Here we summarize r2SCAN calculations in VASP 6.6.1 of the effective electron mass and band gap for 16 crystals of space group P2_1/c.

```
crystal    electron mass (mₑ)  band gap (eV)
HfZn2SiO6                 0.4            4.0
MnHO2                     1.6            0.2
K2SnI6                    0.7            1.2
ZnP2                      0.3            1.0
GeSnO4                    0.2            1.8
Ge2O3                     0.9            2.2
K2SnBr6                   0.7            2.2
HfO2                      1.4            4.6
K2SnCl6                   0.8            3.4
RbBS3                     1.6            2.7
KAuCl4                    0.9            1.6
Sn2O3                     0.9            1.5
LuScAl2O6                 0.6            3.7
MgSiO3                    0.4            5.6
NaSb                      0.3            0.7
V2O5                      1.0            1.9
```

In this table there is no clear relation between the band gap and the effective electron mass.